**Point defects in crystals that contain nitrogen compared by maximum shift of a host atom and outward shift of the neighbours**

The table below lists the maximum shift of a host atom and outward shift of the neighbours of 18 point defects in crystals that contain nitrogen, calculated with PET-MAD-S 1.6 in UPET 0.3.1.

```json
[
  {"crystal": "AlGaPN", "crystal structure": "R3m", "defect": "P vacancy, cell of 51 atoms", "max. shift of a host atom (Å)": 0.400, "mean outward shift of neighbours (Å)": 0.3},
  {"crystal": "Ga2PN", "crystal structure": "R3m", "defect": "Ga vacancy (next to 3 N and 1 P), cell of 27 atoms", "max. shift of a host atom (Å)": 0.437, "mean outward shift of neighbours (Å)": 0.2},
  {"crystal": "Hf4BN3", "crystal structure": "Pm-3m", "defect": "N vacancy, cell of 31 atoms", "max. shift of a host atom (Å)": 0.049, "mean outward shift of neighbours (Å)": 0.0},
  {"crystal": "ZrTiN2", "crystal structure": "R-3m", "defect": "Zr vacancy, cell of 27 atoms", "max. shift of a host atom (Å)": 0.104, "mean outward shift of neighbours (Å)": 0.0},
  {"crystal": "Sc2AlInN4", "crystal structure": "Pmmm", "defect": "In-on-Sc antisite, cell of 32 atoms", "max. shift of a host atom (Å)": 0.122, "mean outward shift of neighbours (Å)": 0.0},
  {"crystal": "Lu2YN3", "crystal structure": "Immm", "defect": "Y-on-Lu antisite, cell of 30 atoms", "max. shift of a host atom (Å)": 0.034, "mean outward shift of neighbours (Å)": 0.0},
  {"crystal": "TaMo7N8", "crystal structure": "P3m1", "defect": "Mo vacancy (site 3 of 3), cell of 31 atoms", "max. shift of a host atom (Å)": 0.172, "mean outward shift of neighbours (Å)": 0.0},
  {"crystal": "TaNbN2", "crystal structure": "P-6m2", "defect": "Nb-on-Ta antisite, cell of 48 atoms", "max. shift of a host atom (Å)": 0.016, "mean outward shift of neighbours (Å)": 0.0},
  {"crystal": "Al2Ga2PN3", "crystal structure": "Cm", "defect": "N vacancy (site 3 of 3), cell of 31 atoms", "max. shift of a host atom (Å)": 0.150, "mean outward shift of neighbours (Å)": 0.0},
  {"crystal": "HfTaN2", "crystal structure": "Amm2", "defect": "N vacancy (site 1 of 2), cell of 35 atoms", "max. shift of a host atom (Å)": 0.044, "mean outward shift of neighbours (Å)": 0.0},
  {"crystal": "SiGe5N8", "crystal structure": "R-3m", "defect": "N vacancy (next to 4 Ge), cell of 27 atoms", "max. shift of a host atom (Å)": 0.156, "mean outward shift of neighbours (Å)": 0.0},
  {"crystal": "Hf2Ti2NbN5", "crystal structure": "Cm", "defect": "Ti-on-Hf antisite (site 2 of 2), cell of 30 atoms", "max. shift of a host atom (Å)": 0.084, "mean outward shift of neighbours (Å)": 0.0},
  {"crystal": "YSc2N3", "crystal structure": "P-3m1", "defect": "Sc-on-Y antisite, cell of 24 atoms", "max. shift of a host atom (Å)": 0.061, "mean outward shift of neighbours (Å)": -0.1},
  {"crystal": "Hf2AlN", "crystal structure": "P6_3/mmc", "defect": "Al-on-Hf antisite, cell of 32 atoms", "max. shift of a host atom (Å)": 0.084, "mean outward shift of neighbours (Å)": -0.1},
  {"crystal": "Si3Ge3N8", "crystal structure": "Cc", "defect": "Si-on-Ge antisite (site 2 of 3), cell of 28 atoms", "max. shift of a host atom (Å)": 0.090, "mean outward shift of neighbours (Å)": -0.1},
  {"crystal": "ScAlN2", "crystal structure": "C2/m", "defect": "Al-on-Sc antisite, +1% biaxial strain in the (11-20) plane, cell of 36 atoms", "max. shift of a host atom (Å)": 0.102, "mean outward shift of neighbours (Å)": -0.1},
  {"crystal": "HgSiN2", "crystal structure": "R3m", "defect": "Hg vacancy, cell of 27 atoms", "max. shift of a host atom (Å)": 0.244, "mean outward shift of neighbours (Å)": -0.1},
  {"crystal": "GaInAsN", "crystal structure": "P3m1", "defect": "As vacancy (next to 4 In), cell of 31 atoms", "max. shift of a host atom (Å)": 0.355, "mean outward shift of neighbours (Å)": -0.2}
]
```

For these crystals, knowing the maximum shift of a host atom tells us little about the outward shift of the neighbours, since the two are not clearly related here.